A table of band gap and mean nearest-neighbour distance for crystals that contain oxygen

The band gap and mean nearest-neighbour distance in this table came from PBEsol calculations run in VASP, one for each of the 8 crystals that contain oxygen.

| crystal | band gap (eV) | mean nearest-neighbour distance (Å) |
|---|---|---|
| WMoO6 (P2_1/c) | 0.302 | 1.8966 |
| SrGa2O4 (Cc) | 2.925 | 1.9262 |
| ZnCd2CuGe2O8 (Pm) | 0.364 | 1.9795 |
| LaYTaNbO8 (P2) | 3.507 | 1.9864 |
| Ta3NbO8 (C2/m) | 0.000 | 2.0103 |
| ZrNb3O8 (C222) | 0.000 | 2.0106 |
| La3TiAl2O9 (P4/mmm) | 0.000 | 2.0481 |
| Pb8Sb4H2O (I4/mmm) | 0.000 | 2.6187 |

For mean nearest-neighbour distance, the range ran from 1.8966 Å for WMoO6 up to 2.6187 Å for Pb8Sb4H2O. As a tendency rather than a strict rule, the crystals with the larger band gaps had the smaller mean nearest-neighbour distances. An exception we marked was LaYTaNbO8. Its band gap of 3.507 eV was larger than the 0.302 eV of WMoO6, but its mean nearest-neighbour distance of 1.9864 Å came out larger than the 1.8966 Å of WMoO6.